For 13 crystals of space group P3m1, the shear modulus and elastic constant C44 were calculated with SevenNet-l3i5 using SevenNet 0.13.0, and the results are collected in the following table.

```
crystal	shear modulus (GPa)	C44 (GPa)
AlMoN2	58	39.2
ZrHfTiN3	124	149.3
Al2InAs3	28	24.7
NbWSi3C5	57	27.7
MnZnO2	24	22.1
MnZnTeO	14	12.7
BaTiSe3	10	22.6
Cu2BrCl	10	9.0
TiTa2NbCo8	58	40.0
Al2PN	37	31.3
Mg2Cd2SeS3	16	14.1
Cd4TeSe3	12	11.0
Fe3Co10Pd	101	88.5
```

The values of elastic constant C44 span the interval between Cu2BrCl, at 9.0 GPa, and ZrHfTiN3, at 149.3 GPa. As a rule, though not without exceptions, the crystals whose elastic constant C44 is higher are also those whose shear modulus is higher. A case that does not fit is that of BaTiSe3 and MnZnTeO. The elastic constant C44 is 22.6 GPa for BaTiSe3 and 12.7 GPa for MnZnTeO, and the shear modulus is 10 GPa and 14 GPa, so the crystal with the higher elastic constant C44 here has the lower shear modulus. Averaged over the 3 crystals that contain nitrogen, the elastic constant C44 is 73.3 GPa. For the remaining crystals the mean is 27.2 GPa. These calculations say nothing about whether every crystal listed can actually be made, and some exist only on paper.